The table below lists formation energy and lattice parameter a for 6 crystals of space group P4_2/nmc. All values were calculated at the PBE+D3(BJ) level with GPAW.

```
crystal  formation energy (eV/atom)  a (Å)
GeO2                        -1.4987   3.06
GeSe2                       -0.2072   3.70
GeTe2                        0.0445   4.13
GeS2                        -0.4121   3.49
ZrS2                        -1.5181   4.37
SiS2                        -0.6995   3.35
```

In this table the formation energy is highest for GeTe2 and lowest for ZrS2, with values of 0.0445 eV/atom and -1.5181 eV/atom. No clear dependence of the formation energy on the lattice parameter a can be read from the table.